We calculate density of states near the Fermi level and work function for 14 films with (110) faces with rev-vdW-DF2, running CP2K, and list the results below. Before these calculations, another method, PBE, relaxes the crystal structures.

```
crystal,crystal structure,film,DOS within 0.2 eV of the Fermi level (states/eV per atom),work function (eV)
PdPt(110),I4_1/amd,8.4 Å,2.140,5.4
TiTa(110),CsCl type,9.3 Å,1.675,4.7
TaNbTc2(110),–,"9 Å, Ta at the surface",0.812,4.9
TiWSi4(110),F222,6.1 Å,0.631,4.5
WSiGe(110),I4mm,9.2 Å,0.612,4.7
ZrTiSi2Ge2(110),F222,4.4 Å,0.528,4.5
Mg2ZnPd(110),Heusler,4.6 Å,0.522,3.8
HfTiSi4(110),F222,4.3 Å,0.506,3.9
ZrN(110),rock salt,6.5 Å,0.495,3.3
MoB4(110),Immm,5.1 Å,0.394,5.1
Zr2HfN3(110),I4/mmm,9.2 Å,0.387,2.5
LiGa2Pd(110),Heusler,8.8 Å,0.358,3.8
MgAlAg2(110),Heusler,6.9 Å,0.352,4.5
Hf3CN2(110),I4/mmm,11.4 Å,0.242,2.9
```

- For the work function, PdPt(110) leads the table with 5.4 eV, and Zr2HfN3(110) comes last with 2.5 eV.
- The table shows the density of states near the Fermi level mostly following the work function: larger work function, higher density of states near the Fermi level.
- Not every pair follows the pattern. For MoB4(110) and TiWSi4(110), the work functions are 5.1 eV and 4.5 eV, so MoB4(110) has the larger work function, yet the densities of states near the Fermi level are 0.394 states/eV per atom and 0.631 states/eV per atom, and the density of states near the Fermi level of MoB4(110) is the lower one.
- We split the table: 3 crystals contain nitrogen and average 2.9 eV for the work function, the remaining ones 4.5 eV.